### Minimum direct gap and formation energy calculated for crystals of space group P-62m

For 16 crystals of space group P-62m, the minimum direct gap and formation energy were obtained from r2SCAN calculations in VASP 6.6.1 and are collected in the following table.

| crystal | minimum direct gap (eV) | formation energy (eV/atom) |
|---|---|---|
| ThNa2F6 | 7.375 | -3.865 |
| Mg2SnF6 | 4.591 | -3.202 |
| Ba2H3NO6 | 3.050 | -1.683 |
| CaLiP | 1.778 | -1.194 |
| K5LiS3 | 2.123 | -1.167 |
| Cs5NaSe3 | 1.581 | -1.156 |
| RbO | 2.480 | -1.134 |
| K5NaSe3 | 1.638 | -1.117 |
| K5CuSe3 | 0.915 | -1.014 |
| K5AgSe3 | 1.503 | -1.011 |
| K5CuS3 | 0.901 | -1.002 |
| K5AgS3 | 1.615 | -0.977 |
| Rb5AgTe3 | 1.486 | -0.952 |
| K5AgTe3 | 1.575 | -0.950 |
| Na5AgTe3 | 1.225 | -0.813 |
| Li5AgTe3 | 1.014 | -0.796 |

Of all entries, ThNa2F6 shows the largest minimum direct gap (7.375 eV) and K5CuS3 the smallest (0.901 eV). In most cases, the formation energy is lower where the minimum direct gap is larger. An exception is found for K5AgTe3 and K5CuSe3. The minimum direct gap of K5AgTe3 is larger (1.575 eV against 0.915 eV), yet its formation energy is higher (-0.950 eV/atom against -1.014 eV/atom). An additional counterexample is provided by Na5AgTe3 relative to K5CuS3. The larger minimum direct gap is found for Na5AgTe3 (1.225 eV, as opposed to 0.901 eV), while the formation energy of Na5AgTe3, at -0.813 eV/atom, is higher than that of K5CuS3 at -1.002 eV/atom. Down the group, the minimum direct gap varies without a consistent direction: Li5AgTe3 1.014 eV, Na5AgTe3 1.225 eV, K5AgTe3 1.575 eV, Rb5AgTe3 1.486 eV.